Table of distance to the site's neighbours and change in volume per atom for point defects in crystals that contain antimony

For 11 point defects in crystals that contain antimony, the distance to the site's neighbours and change in volume per atom were calculated with PBE, using the unnamed plane-wave code, and are given below.

<table>
<tr><th>crystal</th><th>crystal structure</th><th>defect</th><th>mean distance to neighbours (Å)</th><th>change in volume (%)</th></tr>
<tr><td>Ga2In2Sb3As</td><td>R3m</td><td>Pb-doped, cell of 32 atoms</td><td>2.93</td><td>1.296</td></tr>
<tr><td>InSb</td><td>zinc blende</td><td>Pb-doped, cell of 32 atoms</td><td>2.98</td><td>1.260</td></tr>
<tr><td>Ga7Sb3As3P</td><td>P1</td><td>Si-doped, cell of 28 atoms</td><td>2.51</td><td>0.960</td></tr>
<tr><td>Cu3SbSe4</td><td>I-42m</td><td>Br-doped, cell of 32 atoms</td><td>2.72</td><td>0.797</td></tr>
<tr><td>In2Ni3Sb2</td><td>Cm</td><td>6.67% Co</td><td>2.65</td><td>-0.085</td></tr>
<tr><td>Bi5Sb3</td><td>R3m</td><td>5% Sn</td><td>2.99</td><td>-0.186</td></tr>
<tr><td>Ga4SbAsP2</td><td>R3m</td><td>Se-doped, cell of 32 atoms</td><td>2.60</td><td>-0.336</td></tr>
<tr><td>YbBiSb</td><td>Amm2</td><td>Ge-doped, cell of 36 atoms</td><td>3.44</td><td>-0.755</td></tr>
<tr><td>NiSb3</td><td>Im-3</td><td>12.5% Fe</td><td>2.54</td><td>-0.813</td></tr>
<tr><td>LaFe4Sb12</td><td>Im-3</td><td>4.17% Si</td><td>2.34</td><td>-1.120</td></tr>
<tr><td>Ag3Sb</td><td>Pmmn</td><td>25% Si, +1% biaxial strain in the (010) plane</td><td>2.96</td><td>-1.955</td></tr>
</table>

In this set of crystals, the distance to the site's neighbours gave no clear indication of the change in volume per atom. The calculated change in volume per atom was largest for Pb-doped Ga2In2Sb3As (1.296 %) and smallest for Ag3Sb with 25% Si (-1.955 %). A mean change in volume per atom of 0.824 % was found for the 3 crystals that contain indium, compared with -0.426 % for the remaining ones.